This entry collects electron affinity and minimum direct gap for 18 films with (11-20) faces. The values come from PBE calculations carried out in Quantum ESPRESSO. These calculations start from structures that had already been relaxed with PBEsol.

| crystal | crystal structure | film | electron affinity (eV) | minimum direct gap (eV) |
|---|---|---|---|---|
| InN(11-20) | wurtzite | 7.1 Å | 4.811 | 0.667 |
| InBP2(11-20) | R3m | 7.3 Å | 4.404 | 0.790 |
| Si5Sn(11-20) | P3m1 | 7.9 Å, H-capped | 3.513 | 1.183 |
| In2SbP(11-20) | R3m | 8.8 Å | 3.890 | 0.938 |
| YAlN2(11-20) | P3m1 | 6.9 Å | 1.938 | 1.614 |
| HfSiC2(11-20) | R3m | 8.2 Å | 2.982 | 0.895 |
| Y2O3(11-20) | P-3m1 | 7.3 Å | 1.604 | 2.844 |
| B3BiSbAs(11-20) | P3m1 | 7.3 Å | 4.377 | 0.575 |
| Mg3Zn5Sn2O10(11-20) | – | 8 Å, Sn at the surface | 3.367 | 2.025 |
| Na4H2BrCl(11-20) | – | 7 Å, Br at the surface | 1.721 | 3.386 |
| CdTe(11-20) | wurtzite | 9.2 Å | 3.637 | 1.717 |
| GaAlP2(11-20) | – | 8 Å, P at the surface | 4.279 | 1.696 |
| HgCdTe2(11-20) | R3m | 9.2 Å | 4.063 | 0.968 |
| Zr2AuIrSn2(11-20) | R3m | 4.5 Å | 3.936 | 0.204 |
| LaYO3(11-20) | P3m1 | 3.8 Å | 1.517 | 3.105 |
| Y3Al3Se2O7(11-20) | – | 8 Å, Se at the surface | 4.266 | 2.694 |
| Si3Sn(11-20) | P3m1 | 8.0 Å, H-capped | 3.217 | 1.943 |
| Pb2TeSe(11-20) | R-3m | 8.9 Å | 3.764 | 0.969 |

The electron affinity ranges from 1.517 eV for LaYO3(11-20) to 4.811 eV for InN(11-20). As a rule, though not always, a larger electron affinity comes with a smaller minimum direct gap. Y3Al3Se2O7(11-20) and HfSiC2(11-20) run against this trend. The electron affinity of Y3Al3Se2O7(11-20) is larger (4.266 eV versus 2.982 eV), while its minimum direct gap is larger (2.694 eV versus 0.895 eV).